I used GPAW with r2SCAN to calculate the minimum direct gap and surface energy of 9 films that contain tellurium. The table collects the results.

```
crystal	crystal structure	film	minimum direct gap (eV)	surface energy (J/m²)
ZnTe(110)	zinc blende	4.4 Å	2.8	0.26
KNaTe(001)	Pnma	4.6 Å	2.3	0.26
Zn3Te2Se(11-20)	P3m1	8.5 Å	2.2	0.30
CdTe(11-20)	wurtzite	9.2 Å	2.1	0.24
ZnCdHgTe3(11-20)	P3m1	9.0 Å	1.6	0.21
CdHgTeS(11-20)	R3m	6.7 Å	1.6	0.24
ZnHg2Te3(010)	Imm2	6.7 Å	1.3	0.19
Cd3Te2Se(010)	Imm2	20.2 Å	1.3	0.27
Ge2SnTe2Se(11-20)	P3m1	8.4 Å	1.1	0.26
```

- Of the crystals listed, Zn3Te2Se(11-20) has the highest surface energy (0.30 J/m²) and ZnHg2Te3(010) the lowest surface energy (0.19 J/m²).
- There is no clear tendency linking the minimum direct gap with the surface energy among these crystals.
- For the crystals that contain mercury, 3 in all, the surface energy averages 0.21 J/m², while the others average 0.27 J/m².